r2SCAN calculations in VASP give the densities of the 15 crystals of three elements listed here. Mean atomic masses are taken from the formulas, not from the calculations.

```
crystal                mean atomic mass (u)  density (g/cm³)
Hf3PbB (Pm-3m)                          151             12.9
Hf2TlC (P6_3/mmc)                       143             13.5
MgCuBi (half-Heusler)                    99              7.6
TaNbP2 (Cm)                              84              8.8
Ga4SbAs3 (Cm)                            78              5.4
HfNbN2 (P-3m1)                           75             11.2
HfNbN2 (R-3m)                            75             11.2
HfSnS4 (P-4m2)                           71              5.0
Cs2PtF6 (P-3m1)                          64              5.7
GaIn4N5 (I-4)                            60              6.8
MnCo3Ni (R3m)                            58              8.4
Ti2Al6Mo (C222)                          39              4.1
Mg3Cd2O5 (R-3m)                          38              5.8
SrCu7O12 (Im-3)                          36              6.3
InPO4 (Pnma)                             35              4.7
```

The density is highest for Hf2TlC and lowest for Ti2Al6Mo, at 13.5 g/cm³ and 4.1 g/cm³. A higher density tends to go with a higher mean atomic mass. MnCo3Ni and Ga4SbAs3 run against this: MnCo3Ni has the higher density (8.4 g/cm³ against 5.4 g/cm³), yet its mean atomic mass is lower (58 u against 78 u). The lower density of Ga4SbAs3 compared with MnCo3Ni comes from its volume per atom, 24.22 Å³ against 11.44 Å³. This more than offsets its heavier atoms.